# Debye temperature and longitudinal speed of sound, calculated for crystals of space group Pmmn

Using r2SCAN in the unnamed plane-wave code, the Debye temperature and longitudinal speed of sound were calculated for 9 crystals of space group Pmmn, and the results are tabulated below. Mean atomic masses are taken from the formulae, not from the calculations.

| crystal | elastic Debye temperature (K) | mean atomic mass (u) | longitudinal speed of sound (km/s) |
|---|---|---|---|
| VPdPt | 371 | 117 | 5.22 |
| HfVN2 | 591 | 64 | 6.88 |
| ScZrN2 | 801 | 41 | 9.04 |
| InBi | 140 | 162 | 2.74 |
| HfTiN2 | 595 | 64 | 6.96 |
| V2O5 | 456 | 26 | 5.76 |
| CuIr | 335 | 128 | 4.70 |
| VNi4Mo | 491 | 64 | 6.45 |
| NiSi | 522 | 43 | 6.75 |

Values of Debye temperature range from 140 K for InBi to 801 K for ScZrN2. Without exception, ranking the crystals by Debye temperature gives the same sequence as ranking them by longitudinal speed of sound. Crystals that contain nitrogen (3 in the table) average 662 K in Debye temperature, and the rest 386 K.